Here we look at 13 crystals that contain tellurium. For each one, the Young's modulus, Debye temperature and volume per atom were calculated with PET-OMat-S, using UPET 0.3.1.

| crystal | structure | Young's modulus (GPa) | elastic Debye temperature (K) | volume per atom (Å³) |
|---|---|---|---|---|
| AlAuTe2 | P3m1 | 26.62 | 131 | 31.619 |
| MnCdTe2 | P-3m1 | 28.80 | 141 | 26.779 |
| Al2GaIn5Te8 | C2 | 29.68 | 153 | 32.553 |
| Cd5Te4Se | R3m | 36.05 | 161 | 35.023 |
| Mg4Te2SeS | P3m1 | 36.65 | 221 | 29.476 |
| Cd5Te2Se2S | Cm | 40.07 | 178 | 31.494 |
| Cd5TeSe3S | Imm2 | 41.30 | 184 | 30.318 |
| Zn2HgTe3 | P1 | 45.90 | 174 | 28.646 |
| Sn2Pb2Te3Se | I4/mmm | 50.61 | 173 | 33.068 |
| Mg2Zn2TeSe3 | Fmm2 | 51.98 | 241 | 26.849 |
| CaScBiTe2Se2 | P2/m | 54.98 | 212 | 30.712 |
| Zn6Te3Se2S | P3m1 | 61.19 | 240 | 25.994 |
| Zn3TeS2 | I-4m2 | 69.08 | 279 | 23.126 |

The Young's modulus and the Debye temperature tend to rise together in this table, although not without exception. Compare Sn2Pb2Te3Se with Mg4Te2SeS. Although Sn2Pb2Te3Se has the higher Young's modulus of the two (50.61 GPa and 36.65 GPa), its Debye temperature of 173 K is lower than the 221 K of Mg4Te2SeS.

Of the crystals in the table, Zn3TeS2 has the highest Young's modulus, at 69.08 GPa, and AlAuTe2 has the lowest, at 26.62 GPa. The 4 crystals that contain zinc have a mean Young's modulus of 57.04 GPa, while the rest have a mean of 38.31 GPa.